Given below are formation energy, density and mean nearest-neighbour distance of 11 crystals of space group P3m1 that contain sulfur, as calculated with PET-OMat-S using UPET.

```
crystal     formation energy (eV/atom)  density (g/cm³)  mean nearest-neighbour distance (Å)
Hg8SeS7                          −0.13             7.21                                2.602
Cd3HgTe3S                        −0.40             5.85                                2.757
Cd3HgS4                          −0.52             5.24                                2.575
MgHg2S3                          −0.55             5.64                                2.532
LiNiSeS                          −0.61             4.69                                2.415
Zn4TeSeS2                        −0.65             4.74                                2.426
ZnCd7S8                          −0.66             4.53                                2.529
Zn5CdS6                          −0.77             4.14                                2.370
Na2Li2SeS3                       −0.86             2.38                                2.511
LaBiS3                           −1.20             5.56                                2.834
Mg6TeS5                          −1.30             2.43                                2.490
```

Where the formation energy is higher, the density is usually higher as well. Compare LiNiSeS (formation energy −0.61 eV/atom, density 4.69 g/cm³) with LaBiS3 (formation energy −1.20 eV/atom, density 5.56 g/cm³). LiNiSeS has the higher formation energy, yet the lower density. The highest formation energy is found for Hg8SeS7 (−0.13 eV/atom), the lowest for Mg6TeS5 (−1.30 eV/atom).